Calculated values: maximum gap near the Fermi level, distance to the site's neighbours and change in volume per atom of oxygen-doped crystals

This table covers 8 oxygen-doped crystals. Their maximum gap near the Fermi level, distance to the site's neighbours and change in volume per atom were obtained from calculations with PBE in VASP.

<table>
<tr><th>crystal</th><th>crystal structure</th><th>defect</th><th>max. gap near the Fermi level (eV)</th><th>mean distance to neighbours (Å)</th><th>change in volume (%)</th></tr>
<tr><td>Zr3Sn3N8</td><td>R-3m</td><td>O-doped, cell of 28 atoms</td><td>1.434</td><td>2.2583</td><td>0.8</td></tr>
<tr><td>Ga5InN6</td><td>Cm</td><td>O-doped, cell of 36 atoms</td><td>0.984</td><td>2.0996</td><td>0.8</td></tr>
<tr><td>Sc5InN6</td><td>P2/m</td><td>O-doped, cell of 24 atoms</td><td>0.695</td><td>2.3075</td><td>-0.3</td></tr>
<tr><td>Al4PN3</td><td>Pm</td><td>O-doped, +1.5% biaxial strain in the (001) plane, cell of 32 atoms</td><td>0.237</td><td>2.0463</td><td>0.7</td></tr>
<tr><td>Al2GaN3</td><td>P3m1</td><td>O-doped, cell of 48 atoms</td><td>2.350</td><td>1.9783</td><td>0.9</td></tr>
<tr><td>Al5InN6</td><td>Cm</td><td>O-doped, cell of 36 atoms</td><td>2.164</td><td>2.0436</td><td>1.1</td></tr>
<tr><td>Ge2SiN4</td><td>I-42d</td><td>O-doped, cell of 28 atoms</td><td>1.144</td><td>1.9606</td><td>1.8</td></tr>
<tr><td>Na3Ag2Cl5</td><td>R-3m</td><td>O-doped, cell of 30 atoms</td><td>2.334</td><td>2.5920</td><td>-2.7</td></tr>
</table>

Where the distance to the site's neighbours is larger, the change in volume per atom is usually smaller. One departure from the trend concerns O-doped Zr3Sn3N8 and O-doped Al4PN3. The distance to the site's neighbours is 2.2583 Å for O-doped Zr3Sn3N8 and 2.0463 Å for O-doped Al4PN3, while the change in volume per atom is 0.8 % and 0.7 % respectively, so the change in volume per atom of O-doped Zr3Sn3N8 is larger. Of the entries, 3 contain aluminium. Their distance to the site's neighbours averages 2.0227 Å, against 2.2436 Å for the others. The distance to the site's neighbours ranges from 1.9606 Å for O-doped Ge2SiN4 to 2.5920 Å for O-doped Na3Ag2Cl5.